### Crystals of space group P3m1: density and formation energy

20 crystals of space group P3m1 with their density and formation energy, calculated with PBE in VASP 6.6.1.

```
crystal      density (g/cm³)  formation energy (eV/atom)
Na2LiBr2Cl              2.88                     -1.6840
YCuTeO                  5.73                     -1.5488
HfTiTaN3               11.61                     -1.4540
Sc3AlIn2N6              4.57                     -0.9736
MgCd2SeS2               4.13                     -0.8578
CaCu5O6                 4.96                     -0.7627
Ti3Al2Mo3C4             5.92                     -0.5114
Pb2SbI                  6.52                     -0.2763
Li6AlIn5                4.53                     -0.2534
NiAuSn2                10.06                     -0.2245
Li6AlPb5                6.80                     -0.1984
FeCoNi9Pt              10.14                     -0.0401
GaInSbAs3               5.12                     -0.0173
Al2Sb4As3P3             3.79                     -0.0026
GaSb2P3                 3.73                      0.0660
Co10NiAg                9.09                      0.0978
AlCo2Ag2Sb              8.04                      0.1067
Ga2In3AsN6              6.16                      0.1104
SiGe7Pb4                6.39                      0.2575
Si5C7                   3.07                      0.4311
```

Formation energy and density show no clear relation in this table. As PBE typically gives slightly larger volumes than measured, the densities are slightly low.